For 12 crystals that contain oxygen we calculated the effective electron mass, effective hole mass and mean nearest-neighbour distance with PBEsol in VASP. The values are set out in the following table. Mean atomic mass is included for reference. It is set by the formula and is not a calculated quantity.

| crystal | mean atomic mass (u) | electron mass (mₑ) | hole mass (mₑ) | mean nearest-neighbour distance (Å) |
|---|---|---|---|---|
| Mg2Zn2SiGeO8 (Imm2) | 29.15 | 0.300 | 1.2 | 1.821 |
| MgAl2SnO6 (R32) | 29.30 | 0.308 | 0.6 | 1.911 |
| TiSO (P2_13) | 31.98 | 1.070 | 0.6 | 2.110 |
| ScGa3O6 (R-3) | 35.01 | 0.319 | 2.0 | 1.947 |
| Y2AlGa3In2O12 (R3) | 41.78 | 0.297 | 1.9 | 2.018 |
| La2YSc3O9 (P3m1) | 43.04 | 1.793 | 3.7 | 2.211 |
| Gd2Ti2O7 (Fd-3m) | 47.48 | 0.868 | 1.3 | 2.023 |
| Zr2HfO6 (P-3m1) | 50.77 | 0.829 | 0.7 | 2.180 |
| Hf3Ti3N4O6 (Cm) | 51.94 | 0.978 | 1.5 | 1.971 |
| BaHfGa2O6 (P4/mmm) | 55.13 | 0.550 | 1.2 | 2.049 |
| YTaO4 (P2_1/c) | 55.64 | 0.632 | 3.4 | 2.011 |
| Ba3CaTa2O9 (P6_3/mmc) | 63.86 | 0.886 | 2.7 | 2.154 |

On the whole, crystals with a larger effective electron mass also have a larger mean nearest-neighbour distance. This does not hold for every pair. Hf3Ti3N4O6 has the larger effective electron mass (0.978 mₑ against 0.550 mₑ for BaHfGa2O6), yet its mean nearest-neighbour distance is smaller: 1.971 Å against 2.049 Å.